Below you find the density, minimum direct gap and formation energy for 14 crystals of space group Pmm2. The numbers are calculated values. We used PBE in VASP 6.6.1. No calculation is behind the mean atomic mass. You can read it off the formula.

| crystal | mean atomic mass (u) | density (g/cm³) | minimum direct gap (eV) | formation energy (eV/atom) |
|---|---|---|---|---|
| KLuZr2O6 | 49.3 | 5.43 | 3.92 | −3.1233 |
| Ba2ZrTiO6 | 51.0 | 5.89 | 2.72 | −3.1884 |
| LiZr2AlO6 | 31.2 | 3.94 | 2.45 | −2.8337 |
| Na2TaNbO6 | 41.6 | 5.45 | 2.16 | −2.5918 |
| K2TaNbO6 | 44.8 | 5.63 | 2.12 | −2.6157 |
| Sr2ScNbO6 | 40.9 | 4.95 | 1.75 | −3.0905 |
| CsScTeSe | 96.1 | 3.60 | 1.68 | −1.2077 |
| Zr2SeO3 | 51.6 | 4.68 | 1.58 | −2.7466 |
| Al3In3AsP5 | 54.6 | 3.80 | 1.21 | −0.4035 |
| SrHgPBr | 99.8 | 5.18 | 0.98 | −0.8868 |
| Al4SbAs3 | 56.8 | 3.76 | 0.88 | −0.3857 |
| Si7Sn | 39.4 | 2.97 | 0.42 | 0.0686 |
| YSc6InN8 | 36.6 | 5.00 | 0.33 | −1.5733 |
| LuSc6AlN8 | 36.5 | 5.30 | 0.16 | −1.7646 |

In most cases a higher formation energy goes with a smaller minimum direct gap. Take Al3In3AsP5 and LuSc6AlN8. The formation energy of Al3In3AsP5 is higher, −0.4035 eV/atom against −1.7646 eV/atom. But its minimum direct gap is larger, 1.21 eV against 0.16 eV.

The same happens with Na2TaNbO6 and Sr2ScNbO6. Na2TaNbO6 has a higher formation energy than Sr2ScNbO6 (−2.5918 eV/atom vs. −3.0905 eV/atom). But the minimum direct gap of Na2TaNbO6 is larger: 2.16 eV vs. 1.75 eV. The 7 crystals that contain oxygen have a mean formation energy of −2.8843 eV/atom. For the others the mean is −0.8790 eV/atom. The formation energy spans a range from −3.1884 eV/atom for Ba2ZrTiO6 to 0.0686 eV/atom for Si7Sn. Measured volumes are usually a bit smaller than those from PBE. So the densities here are likely slightly too low.